## Films with (11-20) faces that contain oxygen: electron affinity, minimum direct gap and surface energy

The table below lists the electron affinity, minimum direct gap and surface energy of 13 films with (11-20) faces that contain oxygen. All values were calculated with PBEsol in Quantum ESPRESSO 7.5.

<table>
<tr><th>crystal</th><th>crystal structure</th><th>film</th><th>electron affinity (eV)</th><th>minimum direct gap (eV)</th><th>surface energy (J/m²)</th></tr>
<tr><td>ZnCdO2(11-20)</td><td>P3m1</td><td>6.8 Å</td><td>4.970</td><td>0.908</td><td>0.7</td></tr>
<tr><td>Na2TaNbO6(11-20)</td><td>R-3</td><td>5.5 Å</td><td>2.562</td><td>3.481</td><td>0.9</td></tr>
<tr><td>LaOF(11-20)</td><td>R-3m</td><td>8.0 Å</td><td>1.119</td><td>3.729</td><td>0.9</td></tr>
<tr><td>InAgO2(11-20)</td><td>R-3m</td><td>8.2 Å</td><td>4.609</td><td>0.462</td><td>1.0</td></tr>
<tr><td>SrBi2O6(11-20)</td><td>P-31m</td><td>8.4 Å</td><td>6.215</td><td>0.733</td><td>1.0</td></tr>
<tr><td>Li2TaNbO6(11-20)</td><td>R-3</td><td>10.3 Å</td><td>3.881</td><td>3.152</td><td>1.1</td></tr>
<tr><td>MgZn3O4(11-20)</td><td>R3m</td><td>4.8 Å</td><td>3.914</td><td>1.822</td><td>1.2</td></tr>
<tr><td>CuScO2(11-20)</td><td>P6_3/mmc</td><td>4.8 Å</td><td>2.147</td><td>2.041</td><td>1.2</td></tr>
<tr><td>Li2NbSbO6(11-20)</td><td>R-3</td><td>10.3 Å</td><td>4.972</td><td>2.268</td><td>1.2</td></tr>
<tr><td>Y2O3(11-20)</td><td>P-3m1</td><td>3.6 Å</td><td>1.751</td><td>3.155</td><td>1.3</td></tr>
<tr><td>AlInO3(11-20)</td><td>R3m</td><td>8.1 Å</td><td>4.958</td><td>1.607</td><td>1.4</td></tr>
<tr><td>BeO(11-20)</td><td>wurtzite</td><td>10.8 Å</td><td>1.300</td><td>6.069</td><td>1.6</td></tr>
<tr><td>Al2O3(11-20)</td><td>R-3</td><td>9.6 Å</td><td>3.643</td><td>3.699</td><td>1.9</td></tr>
</table>

The largest minimum direct gap in this set belongs to BeO(11-20) (6.069 eV) and the smallest to InAgO2(11-20) (0.462 eV). The minimum direct gap and the electron affinity move mostly in opposite directions: a larger minimum direct gap usually goes with a smaller electron affinity. The tendency does not hold for Li2NbSbO6(11-20) compared with InAgO2(11-20). With 2.268 eV its minimum direct gap is larger than the 0.462 eV of InAgO2(11-20), while its electron affinity of 4.972 eV is larger than 4.609 eV. The comparison of Li2TaNbO6(11-20) with CuScO2(11-20) shows yet another exception of the same kind. With 3.152 eV, Li2TaNbO6(11-20) has the larger minimum direct gap (against 2.041 eV for CuScO2(11-20)), and still its electron affinity, 3.881 eV, is larger than the 2.147 eV obtained for CuScO2(11-20). Although Li2TaNbO6(11-20) (3.152 eV) and Y2O3(11-20) (3.155 eV) hardly differ in minimum direct gap, the electron affinity is 3.881 eV for the first and 1.751 eV for the second.